We calculated mean nearest-neighbour distance and surface energy for 12 films with (001) faces with LDA, running Quantum ESPRESSO. The values follow.

```
crystal	crystal structure	film	mean nearest-neighbour distance (Å)	surface energy (J/m²)
TiO2(001)	P4_2/mnm	5.8 Å	1.779	1.385
FeB(001)	Pnma	3.9 Å	1.848	3.557
LiF(001)	rock salt	5.9 Å	1.933	0.494
Ti2N(001)	I4_1/amd	8.7 Å	2.025	2.318
Sr2CuO4(001)	I4/mmm	12.1 Å	2.056	0.709
TiSi(001)	Pnma	7.4 Å	2.419	2.857
PdSe2(001)	Pa-3	12.2 Å	2.449	0.462
TiNi(001)	Cmcm	4.6 Å	2.463	2.083
ZrS(001)	P4/nmm	21.4 Å	2.557	0.516
ReW2(001)	Fmmm	13.2 Å	2.646	3.740
Pt(001)	fcc	5.9 Å	2.710	2.464
Ag3Au(001)	C2/m	9.8 Å	2.778	1.327
```

Across these crystals, surface energy and mean nearest-neighbour distance appear unrelated. Of all entries, Ag3Au(001) has the largest mean nearest-neighbour distance (2.778 Å) and TiO2(001) the smallest (1.779 Å).